### Mean nearest-neighbour distance, maximum zone-centre phonon frequency without LO shift and density of crystals of three elements

Below are the mean nearest-neighbour distance, maximum zone-centre phonon frequency without LO shift and density of 12 crystals of three elements. Each value was computed with LDA in VASP 6.6.1.

| crystal | structure | mean nearest-neighbour distance (Å) | max. phonon at Γ, no LO shift (cm⁻¹) | density (g/cm³) |
|---|---|---|---|---|
| Ba2GeO4 | I4/mmm | 2.13 | 533.16 | 6.9 |
| ScInO3 | P6_3/mmc | 2.06 | 654.46 | 5.5 |
| GaIn2Sb3 | Imm2 | 2.68 | 211.29 | 5.8 |
| Au4S3O3 | C2 | 2.11 | 546.17 | 9.5 |
| PbZrO3 | P4mm | 2.12 | 572.62 | 8.2 |
| AgAuS | Cmcm | 2.38 | 301.42 | 9.9 |
| InAuO | P4/mmm | 2.32 | 311.04 | 10.9 |
| CrCo2Si | Heusler | 2.39 | 331.12 | 7.8 |
| Co2CuSn | Heusler | 2.51 | 256.17 | 10.2 |
| LiGaO2 | P4/mmm | 1.89 | 692.33 | 5.6 |
| Ga4AsP3 | Amm2 | 2.35 | 363.27 | 4.6 |
| Na2Ca3Te4 | P-43m | 3.01 | 232.52 | 3.2 |

- The maximum zone-centre phonon frequency without LO shift ranges from 211.29 cm⁻¹ for GaIn2Sb3 to 692.33 cm⁻¹ for LiGaO2.
- With some exceptions, the crystals with higher maximum zone-centre phonon frequencies without LO shift are those with smaller mean nearest-neighbour distances.
- Compare PbZrO3 (maximum zone-centre phonon frequency without LO shift 572.62 cm⁻¹, mean nearest-neighbour distance 2.12 Å) with Au4S3O3 (maximum zone-centre phonon frequency without LO shift 546.17 cm⁻¹, mean nearest-neighbour distance 2.11 Å). The maximum zone-centre phonon frequency without LO shift is higher for PbZrO3, but the mean nearest-neighbour distance is larger, contrary to the tendency.
- Among the 6 crystals that contain oxygen, the maximum zone-centre phonon frequency without LO shift averages 551.63 cm⁻¹, and among the others it averages 282.63 cm⁻¹.